Calculated distance to the site's neighbours and change in volume per atom of point defects in crystals that contain aluminium

The table below lists distance to the site's neighbours and change in volume per atom for 13 point defects in crystals that contain aluminium, all calculated with SevenNet-l3i5 in SevenNet.

| crystal | crystal structure | defect | mean distance to neighbours (Å) | change in volume (%) |
|---|---|---|---|---|
| LuAl2GaO6 | R3 | Si-doped, cell of 40 atoms | 1.89 | -0.75 |
| DyAl2 | cubic Laves | 25% Hg | 2.82 | 3.43 |
| LaAlO3 | R-3c | Hf-doped, cell of 40 atoms | 2.62 | -1.10 |
| AlAgSb4O12 | P2/m | 25% Sn | 2.09 | -1.51 |
| Al5GaN6 | P31m | 5.56% O | 1.97 | 0.61 |
| La3Al11 | Immm | 16.7% Hf | 3.37 | -3.31 |
| Al2InN3 | P3m1 | Se-doped, cell of 36 atoms | 2.49 | 3.90 |
| AlAs | wurtzite | Be-doped, cell of 36 atoms | 2.32 | -1.55 |
| AlGaPN | Pmm2 | 25% Ge | 1.98 | 1.28 |
| AlInAsP | R3m | Sn-doped, cell of 28 atoms | 2.59 | -0.05 |
| ZrAl3 | I4/mmm | 25% W | 2.84 | -3.87 |
| Al2GaAs3 | Immm | 25% Si | 2.54 | -0.59 |
| TiAl3 | I4/mmm | 8.33% In | 2.92 | 2.65 |

No clear relation between change in volume per atom and distance to the site's neighbours appears in this table. The distance to the site's neighbours ranges from 1.89 Å for Si-doped LuAl2GaO6 to 3.37 Å for La3Al11 with 16.7% Hf.